The table below lists the lattice parameter c and net spin moment per atom of 12 crystals of space group Cmc2_1 that contain lead. All values were calculated with PBE+U using VASP 6.6.1.

| crystal | c (Å) | net moment per atom (μB) |
|---|---|---|
| Eu2Ir3Pb5 | 7.620 | 1.4 |
| Eu2Rh3Pb5 | 7.585 | 1.4 |
| Gd2Ir3Pb5 | 7.556 | 1.4 |
| BaEuPbP2 | 7.335 | 1.4 |
| Nb2FePbO7 | 6.032 | 0.4 |
| V2PbBi2O9 | 5.725 | 0.0 |
| CaNi2Pb2O7 | 5.695 | 0.0 |
| Ca2Fe2PbO7 | 5.618 | 0.0 |
| CaV2Pb2O7 | 5.598 | 0.0 |
| Nb2Cr2PbO9 | 5.568 | 0.4 |
| Nb2Mn2PbO9 | 5.560 | 0.6 |
| Cr2Pb3O7 | 5.433 | 0.0 |

In general, a larger net spin moment per atom is accompanied by a larger lattice parameter c, although the relation is not strict. The tendency does not hold for Nb2Mn2PbO9 and V2PbBi2O9. Here Nb2Mn2PbO9 has the larger net spin moment per atom (0.6 μB, against 0.0 μB for V2PbBi2O9), but its lattice parameter c, 5.560 Å, is smaller than the 5.725 Å found for V2PbBi2O9. At one end of the range lies Eu2Ir3Pb5, with a lattice parameter c of 7.620 Å, and at the other end lies Cr2Pb3O7, with a lattice parameter c of 5.433 Å. Of the crystals listed, 8 contain oxygen. Their mean lattice parameter c is 5.654 Å, against 7.524 Å for the others.